Table of minimum direct gap, ionisation energy and electron affinity for films with (110) faces

Listed below are 16 films with (110) faces with their minimum direct gap, ionisation energy and electron affinity. All values were computed with r2SCAN+rVV10 using VASP. All calculations use structures previously relaxed with PBE.

| crystal | crystal structure | film | minimum direct gap (eV) | ionisation energy (eV) | electron affinity (eV) |
|---|---|---|---|---|---|
| Sn2H(110) | – | 9 Å, H-capped, H at the surface | 0.6 | 4.7 | 4.1 |
| HfO2(110) | I4_1/amd | 7.1 Å | 3.8 | 6.2 | 2.4 |
| BSb(110) | zinc blende | 3.7 Å | 1.9 | 5.1 | 4.1 |
| C(110) | diamond | 8.8 Å, H-capped | 2.5 | 3.2 | 0.7 |
| MgO(110) | rock salt | 9.0 Å | 2.5 | 4.9 | 2.4 |
| RbKAu2(110) | Heusler | 5.8 Å | 1.5 | 3.7 | 2.3 |
| SiO2(110) | C222_1 | 13.2 Å | 2.1 | 6.8 | 4.7 |
| NbN(110) | I4_1md | 7.2 Å | 0.2 | 2.9 | 2.7 |
| Y2Sc2InN5(110) | I4/mmm | 9.5 Å | 0.7 | 3.6 | 2.9 |
| Sn(110) | diamond | 9.4 Å, H-capped | 0.6 | 4.7 | 4.1 |
| HfSnO4(110) | C2/m | 11.3 Å | 2.9 | 7.6 | 4.8 |
| BP(110) | – | 11 Å, P at the surface | 1.4 | 5.8 | 5.3 |
| AlHO2(110) | Pnma | 6.9 Å | 4.0 | 6.2 | 2.5 |
| Ge2N2O(110) | Imm2 | 11.8 Å | 2.2 | 7.1 | 5.1 |
| YScN2(110) | P4/mmm | 4.7 Å | 0.8 | 3.0 | 2.2 |
| AlAs(110) | zinc blende | 4.1 Å | 2.5 | 5.9 | 3.7 |

No crystal in the table exceeds AlHO2(110) in minimum direct gap (4.0 eV), and none falls below NbN(110) (0.2 eV). Crystals with a larger minimum direct gap tend to have a higher ionisation energy. A deviation: C(110) has minimum direct gap 2.5 eV and ionisation energy 3.2 eV, while BP(110) has minimum direct gap 1.4 eV and ionisation energy 5.8 eV. Although the minimum direct gap of C(110) is larger, its ionisation energy is lower.